# Computed Poisson's ratio and elastic constant C13 for a set of crystals that contain carbon

For 13 crystals that contain carbon, the table reports the Poisson's ratio and elastic constant C13. All entries come from PET-OMAD-S calculations that we run in UPET.

```
crystal    structure  Poisson's ratio  C13 (GPa)
SiC             P3m1             0.17      54.80
Zr2Nb4C3       P-3m1             0.34      91.84
TiWSi2C4        P3m1             0.33     123.36
Hf4Ta2CN5      P-3m1             0.26     148.40
WSiC2           P3m1             0.36     161.17
TaVC2          P-6m2             0.30     213.55
ZrSiCN        P4/mmm             0.21      65.13
HfTiNbC3        I4mm             0.23      98.76
Nb2AsC      P6_3/mmc             0.26     165.88
ZrNbCN          P3m1             0.26     128.51
Ta2PC       P6_3/mmc             0.26     193.83
Ta2Nb2BC       P-3m1             0.32     119.27
CdCN2          I-42d             0.40      63.57
```

The table spans Poisson's ratio values between 0.17, for SiC, and 0.40, for CdCN2. The Poisson's ratio and the elastic constant C13 show no clear relation in this table.